### Computed maximum atomic spin moment and lattice parameter a for crystals of space group P4_2/mcm

For 7 crystals of space group P4_2/mcm I have computed the maximum atomic spin moment and lattice parameter a with PBE+U, using VASP. The results are collected in the table below.

```
crystal  max. spin moment of an atom (μB)  a (Å)
RbVF6                                 0.0   5.36
CsVF6                                 0.0   5.57
KVF6                                  0.0   5.20
VHgF6                                 1.0   4.92
LuCoF6                                3.3   4.83
YCoF6                                 3.3   4.88
VFeF6                                 4.4   4.70
```

The largest lattice parameter a in the table belongs to CsVF6 and the smallest to VFeF6. By and large, lattice parameter a and maximum atomic spin moment run against each other in this table. In the series KVF6 5.20 Å, RbVF6 5.36 Å, CsVF6 5.57 Å, where only one element changes, passing down a group of the periodic table, the lattice parameter a rises at each step.